# Band gaps for a set of crystals of space group Cm

For 9 crystals of space group Cm, the band gaps were calculated with rVV10, using Quantum ESPRESSO, and are collected in the table below. Before these calculations, the structures had been relaxed with PBEsol. The mean atomic mass in the table is fixed by the formula of each crystal, so no calculation is needed for it.

| crystal | band gap (eV) | mean atomic mass (u) |
|---|---|---|
| AlGa3O6 | 2.7 | 33.21 |
| HfSiGeN4 | 1.8 | 47.89 |
| Mg3Zn6Cd3Se8S4 | 1.1 | 65.10 |
| Li2HgSiTeSe3 | 0.8 | 75.88 |
| AlGa2As3 | 0.6 | 65.20 |
| AlGa2SbAs2 | 0.2 | 73.01 |
| TaWCN | 0.0 | 97.70 |
| TaNbCN | 0.0 | 74.97 |
| TaMoCN | 0.0 | 75.73 |

Averaged over the 3 crystals that contain carbon, the band gap comes to 0.0 eV, compared with 1.2 eV for the rest. On the whole, the band gap and the mean atomic mass move in opposite directions: where the band gap is larger, the mean atomic mass is mostly lower. The trend does not hold for Li2HgSiTeSe3 and AlGa2SbAs2. Although Li2HgSiTeSe3 has the larger band gap, 0.8 eV compared with 0.2 eV, its mean atomic mass of 75.88 u is higher than that of AlGa2SbAs2, 73.01 u. Whether every crystal here can be made is not something these calculations answer, and some exist only on paper.